The density, mean nearest-neighbour distance and band gap of crystals of space group P4/nbm

For 8 crystals of space group P4/nbm, the table shows the density, mean nearest-neighbour distance and band gap. These were obtained from PBEsol calculations in VASP.

```
crystal  density (g/cm³)  mean nearest-neighbour distance (Å)  band gap (eV)
AuBi4              11.98                                3.002           0.00
Cd4Pt              10.26                                2.735           0.00
LaAl6               3.53                                2.677           0.00
ZrHfSe4             7.01                                2.628           0.26
ZrHfS4              5.54                                2.493           0.71
ZrHfO4              8.52                                2.077           3.80
HfSnO4              9.07                                2.034           2.93
ZrGeO4              6.14                                1.860           3.58
```

Of all crystals in the table, AuBi4 has the largest mean nearest-neighbour distance, at 3.002 Å. The smallest mean nearest-neighbour distance belongs to ZrGeO4, at 1.860 Å. As a tendency, the band gap is smaller in crystals whose mean nearest-neighbour distance is larger. This does not hold for every pair.

ZrHfO4 does not fit the pattern when set beside HfSnO4. Its mean nearest-neighbour distance is larger (2.077 Å against 2.034 Å). Its band gap is larger (3.80 eV against 2.93 eV). Consider ZrHfO4 2.077 Å, ZrHfS4 2.493 Å, ZrHfSe4 2.628 Å. Only one element changes, going down its group. The mean nearest-neighbour distance grows each time. PBEsol usually gives band gaps that are smaller than measured.